Outward shift of the neighbours and gap between filled and empty levels of point defects in crystals that contain oxygen

The following table reports the outward shift of the neighbours and gap between filled and empty levels of 7 point defects in crystals that contain oxygen. All values were computed at the PBEsol level with VASP.

<table>
<tr><th>crystal</th><th>crystal structure</th><th>defect</th><th>mean outward shift of neighbours (Å)</th><th>gap between filled and empty levels (eV)</th></tr>
<tr><td>SiO2</td><td>Fddd</td><td>O vacancy (site 2 of 2), cell of 35 atoms</td><td>−0.3</td><td>5.239</td></tr>
<tr><td>ScGa2InO6</td><td>P-3m1</td><td>O vacancy (next to 1 Ga and 3 In), cell of 29 atoms</td><td>0.0</td><td>1.126</td></tr>
<tr><td>Mg2SiSnO6</td><td>R3</td><td>Mg-on-Sn antisite, cell of 40 atoms</td><td>0.0</td><td>0.000</td></tr>
<tr><td>BaSnO3</td><td>cubic perovskite</td><td>Ba vacancy, cell of 39 atoms</td><td>0.1</td><td>0.000</td></tr>
<tr><td>SrAu2O4</td><td>I4_1/a</td><td>Au vacancy, cell of 27 atoms</td><td>0.2</td><td>0.000</td></tr>
<tr><td>AgO</td><td>I4_1/a</td><td>Ag vacancy (2-fold site), cell of 31 atoms</td><td>0.3</td><td>0.000</td></tr>
<tr><td>WMoO6</td><td>P2_1</td><td>O vacancy (site 1 of 12), cell of 31 atoms</td><td>0.4</td><td>0.000</td></tr>
</table>

The largest outward shift of the neighbours in the table is that of the O vacancy in WMoO6, at 0.4 Å, whereas the O vacancy in SiO2, at −0.3 Å, has the smallest. For most of the crystals, a larger gap between filled and empty levels goes together with a smaller outward shift of the neighbours.